## Crystals of space group R3 that contain chlorine and their maximum atomic spin moment, lattice parameter c and mean nearest-neighbour distance

Listed below are 8 crystals of space group R3 that contain chlorine together with their maximum atomic spin moment, lattice parameter c and mean nearest-neighbour distance. These values were obtained from calculations with rev-vdW-DF2 performed in VASP.

| crystal | max. spin moment of an atom (μB) | c (Å) | mean nearest-neighbour distance (Å) |
|---|---|---|---|
| MnSnCl6 | 4.39 | 17.5117 | 2.48 |
| MnSiCl6 | 4.38 | 16.9765 | 2.27 |
| ScFeCl6 | 3.83 | 17.3295 | 2.41 |
| MnCrCl6 | 3.59 | 17.1425 | 2.34 |
| CrCoCl6 | 2.77 | 16.9469 | 2.26 |
| CrNiCl6 | 2.70 | 16.8862 | 2.31 |
| LiAuReCl6 | 2.25 | 17.2016 | 2.40 |
| AgAuReCl6 | 2.21 | 17.0509 | 2.40 |

Of the crystals in the table, MnSnCl6 had the largest lattice parameter c, at 17.5117 Å, and CrNiCl6 the smallest, at 16.8862 Å. Crystals with a larger lattice parameter c generally also had a larger mean nearest-neighbour distance. An exception to this tendency was MnSiCl6: its lattice parameter c was larger than that of CrNiCl6 (16.9765 Å against 16.8862 Å), yet its mean nearest-neighbour distance was smaller (2.27 Å against 2.31 Å).